# Shear modulus and formation energy of crystals that contain niobium from calculation

I ran SevenNet-l3i5 calculations in SevenNet for 17 crystals that contain niobium, and the table gives the shear modulus and formation energy that came out of them.

| crystal | shear modulus (GPa) | formation energy (eV/atom) |
|---|---|---|
| NbSe2F (P4/mmm) | 22.84 | -1.084 |
| ZrHfNb2O8 (C222) | 26.63 | -2.881 |
| Nb2CO (R-3m) | 29.10 | -1.031 |
| Ta3NbAl4 (I4/mmm) | 29.55 | -0.298 |
| Li2TaNbS6 (R-3) | 30.70 | -0.936 |
| Hf3NbO8 (Amm2) | 38.59 | -3.174 |
| NbAlO4 (I4_1/a) | 39.31 | -2.659 |
| Sr2NbSbO6 (P4/mmm) | 56.85 | -2.325 |
| Ti2NbVGe8 (C222) | 58.17 | -0.344 |
| NbRuO4 (Cmmm) | 71.15 | -1.757 |
| ZrHfNb2VN5 (Imm2) | 73.69 | -1.279 |
| Ta2Nb3N5 (C2/m) | 79.17 | -0.932 |
| Ba2TiNbO6 (Fm-3m) | 80.71 | -2.932 |
| NbAlO4 (P2_12_12) | 88.99 | -2.660 |
| Nb2Al3C4 (P6_3/mmc) | 91.77 | -0.322 |
| Ti3NbCN3 (P4mm) | 147.67 | -1.383 |
| Ti2Ta3NbC6 (Pm) | 174.36 | -0.753 |

Knowing the formation energy of a crystal in this table tells me little about its shear modulus. Averaged over the 4 crystals that contain titanium, the shear modulus is 115.23 GPa, compared with 52.18 GPa for the remaining crystals. The highest shear modulus in the table belongs to Ti2Ta3NbC6, at 174.36 GPa, and the lowest to NbSe2F, at 22.84 GPa.